# Comparison of films with (0001) faces by work function, surface energy and mean nearest-neighbour distance

We calculate work function, surface energy and mean nearest-neighbour distance for 9 films with (0001) faces with PBE, using GPAW, and list them below.

| crystal | crystal structure | film | work function (eV) | surface energy (J/m²) | mean nearest-neighbour distance (Å) |
|---|---|---|---|---|---|
| AlP(0001) | R-3m | 19.7 Å | 4.58 | 1.44 | 2.3423 |
| Ru(0001) | hcp | 8.6 Å | 4.97 | 2.64 | 2.5932 |
| Rh(0001) | hcp | 4.4 Å | 5.15 | 1.92 | 2.6461 |
| Li3Al2(0001) | R-3m | 4.7 Å | 2.78 | 0.75 | 2.6597 |
| CuAu2(0001) | P-3m1 | 6.7 Å | 4.92 | 0.61 | 2.6865 |
| Ir(0001) | hcp | 11.1 Å | 5.56 | 2.12 | 2.6980 |
| Te(0001) | P3_121 | 10.0 Å | 4.48 | 0.33 | 2.8072 |
| ScHf3(0001) | P6_3/mmc | 10.1 Å | 4.18 | 1.64 | 2.9975 |
| Pb(0001) | hcp | 8.9 Å | 4.09 | 0.37 | 3.5061 |

The work function ranges from 2.78 eV for Li3Al2(0001) to 5.56 eV for Ir(0001). As a rule, where the work function is larger, the surface energy is higher too. Not every pair follows the rule. The work function of CuAu2(0001) is larger than that of ScHf3(0001), 4.92 eV against 4.18 eV, yet its surface energy, 0.61 J/m², is lower than that of ScHf3(0001), 1.64 J/m². The work function hardly separates Ru(0001) (4.97 eV) from CuAu2(0001) (4.92 eV), yet the surface energy does: 2.64 J/m² for the first, 0.61 J/m² for the second.